## A computational survey of c-axis product of resistivity and mean free path, Young's modulus, Poisson's ratio and elastic constant C44 in crystals of space group I4/mmm

Using the unnamed code at the PBEsol level, I obtained the c-axis product of resistivity and mean free path, Young's modulus, Poisson's ratio and elastic constant C44 for 9 crystals of space group I4/mmm, as tabulated below.

```
crystal  c-axis product of resistivity and mean free path (×10⁻¹⁶ Ω m²)  Young's modulus (GPa)  Poisson's ratio  C44 (GPa)
RbO2                                                              7.424                  20.82           0.3630        1.1
Ti2Ta3                                                            6.495                  83.14           0.4141       32.9
TaNb2                                                             5.187                 131.08           0.3855       36.4
InCuAu2                                                           7.897                  55.38           0.4333       40.5
TiTaGe                                                           15.594                 109.84           0.3845       56.4
V3Cu2                                                            16.805                 194.63           0.3300       68.1
Sc2GaC2                                                          14.983                 225.43           0.2179       73.6
Ta3Cu2                                                           20.678                 193.24           0.3371       81.6
AgRu3                                                            12.286                 340.74           0.2927      171.0
```

A higher elastic constant C44 mostly goes along with a larger c-axis product of resistivity and mean free path in this set. An exception is found for AgRu3 and V3Cu2: the elastic constant C44 of AgRu3 is higher (171.0 GPa against 68.1 GPa), yet its c-axis product of resistivity and mean free path is smaller (12.286 ×10⁻¹⁶ Ω m² against 16.805 ×10⁻¹⁶ Ω m²). TaNb2 is a further exception: its elastic constant C44 is higher than that of RbO2 (36.4 GPa against 1.1 GPa), yet its c-axis product of resistivity and mean free path is smaller than that of RbO2 (5.187 ×10⁻¹⁶ Ω m² against 7.424 ×10⁻¹⁶ Ω m²). The c-axis product of resistivity and mean free path ranges from 5.187 ×10⁻¹⁶ Ω m² for TaNb2 to 20.678 ×10⁻¹⁶ Ω m² for Ta3Cu2. The 3 crystals that contain copper have a mean c-axis product of resistivity and mean free path of 15.127 ×10⁻¹⁶ Ω m², against 10.328 ×10⁻¹⁶ Ω m² for the rest.